**Maximum shift of a host atom, outward shift of the neighbours and defect formation energy in nitrogen vacancies, computed values**

Here you find calculated maximum shift of a host atom, outward shift of the neighbours and defect formation energy for 14 nitrogen vacancies. The method is PET-OMat-S, and the program is UPET.

| crystal | crystal structure | defect | max. shift of a host atom (Å) | mean outward shift of neighbours (Å) | defect formation energy (eV) |
|---|---|---|---|---|---|
| ZrTiN2 | R-3m | N vacancy (next to 3 Ti and 3 Zr), cell of 31 atoms | 0.093 | 0.06 | 2.925 |
| NbMo3N4 | P-6m2 | N vacancy (next to 6 Mo), cell of 31 atoms | 0.065 | -0.01 | 1.291 |
| Zr2HfN3 | P-3m1 | N vacancy (site 3 of 3), cell of 35 atoms | 0.075 | 0.07 | 3.223 |
| TiNbCN | R3m | N vacancy, cell of 27 atoms | 0.093 | 0.06 | 1.616 |
| Al4Ga2P3N3 | P3m1 | N vacancy (site 1 of 3), cell of 47 atoms | 0.325 | 0.02 | 3.615 |
| Si2GeSn3N8 | Pm | N vacancy (site 8 of 8), cell of 27 atoms | 0.212 | -0.14 | 0.580 |
| GaIn2N3 | P3m1 | N vacancy (site 3 of 6), cell of 35 atoms | 0.303 | 0.04 | 1.892 |
| VMo3N4 | P-3m1 | N vacancy (next to 6 Mo), cell of 31 atoms | 0.055 | -0.01 | 1.343 |
| YSc2N3 | P-3m1 | N vacancy (next to 6 Sc), cell of 23 atoms | 0.083 | 0.08 | 3.402 |
| ScGaN2 | P3m1 | N vacancy (next to 3 Ga and 1 Sc), cell of 35 atoms | 0.087 | 0.00 | 2.466 |
| Hf3Sn3N8 | R-3m | N vacancy (next to 2 Hf and 2 Sn), cell of 27 atoms | 0.203 | 0.03 | 1.370 |
| Ti5C2N3 | C2/m | N vacancy (site 2 of 2), cell of 29 atoms | 0.105 | 0.08 | 2.666 |
| Sc5InN6 | P-3m1 | N vacancy (site 1 of 3), cell of 47 atoms | 0.077 | 0.07 | 3.566 |
| ZrTiCrN3 | P3m1 | N vacancy (next to 3 Ti and 3 Zr), cell of 23 atoms | 0.084 | 0.06 | 2.938 |

As a rule, a higher defect formation energy comes with a larger outward shift of the neighbours. There may be exceptions. Compare the N vacancy in Al4Ga2P3N3 (defect formation energy 3.615 eV, outward shift of the neighbours 0.02 Å) with the N vacancy in Ti5C2N3 (defect formation energy 2.666 eV, outward shift of the neighbours 0.08 Å). The N vacancy in Al4Ga2P3N3 has the higher defect formation energy, yet the smaller outward shift of the neighbours. Defect energies here refer to the pure elements as the source and sink of atoms. The defects are neutral.